Quantum ESPRESSO was used with rev-vdW-DF2 to calculate the band gap and energy above the bulk of the 11 sheets that contain germanium tabulated below.

```
crystal              form  band gap (eV)  energy above the bulk (J/m²)
GeSnPbTe4    single layer          0.000                          0.44
Ge3TeSeS         3 layers          0.000                          1.26
GeSe2            4 layers          0.000                          0.31
ScGe2SbSe5       2 layers          0.000                          0.49
VInGeC           2 layers          0.000                          0.55
La2GeBr2         2 layers          0.390                          0.19
GeSn2Se3S3       2 layers          0.425                          0.30
Ge2Sn2TeSe3      2 layers          0.446                          0.49
GeSnSeS          3 layers          0.657                          0.55
Ge4Se3S          2 layers          1.088                          0.51
GePbO2           2 layers          2.018                          0.35
```

Across these entries, energy above the bulk does not follow band gap in any obvious way.